The values below are calculated with PET-MAD-S 1.6 in UPET and cover the surface energy and mean nearest-neighbour distance of 8 films with (100) faces that contain fluorine.

| crystal | crystal structure | film | surface energy (J/m²) | mean nearest-neighbour distance (Å) |
|---|---|---|---|---|
| SrCa2F6(100) | I4/mmm | 5.9 Å | 0.74 | 2.343 |
| CaCdF4(100) | Pmmn | 5.8 Å | 0.78 | 2.278 |
| Al4N3F3(100) | C2 | 4.1 Å | 2.06 | 1.851 |
| ZnHgF4(100) | Cmmm | 10.5 Å | 0.41 | 2.079 |
| Cs2NF(100) | Imm2 | 7.4 Å | -0.05 | 2.633 |
| Cd3Br4F2(100) | I4/mmm | 7.9 Å | 0.13 | 2.422 |
| BaClF(100) | P4/nmm | 4.4 Å | 0.40 | 2.712 |
| MgF2(100) | rutile | 4.6 Å | 0.87 | 1.919 |

Of all crystals listed, Al4N3F3(100) shows the highest surface energy, at 2.06 J/m², while Cs2NF(100) shows the lowest, at -0.05 J/m². A higher surface energy largely goes together with a smaller mean nearest-neighbour distance, though not for every pair of crystals. Compared with ZnHgF4(100), SrCa2F6(100) has a higher surface energy (0.74 J/m² against 0.41 J/m²) but a larger mean nearest-neighbour distance (2.343 Å against 2.079 Å), contrary to the trend.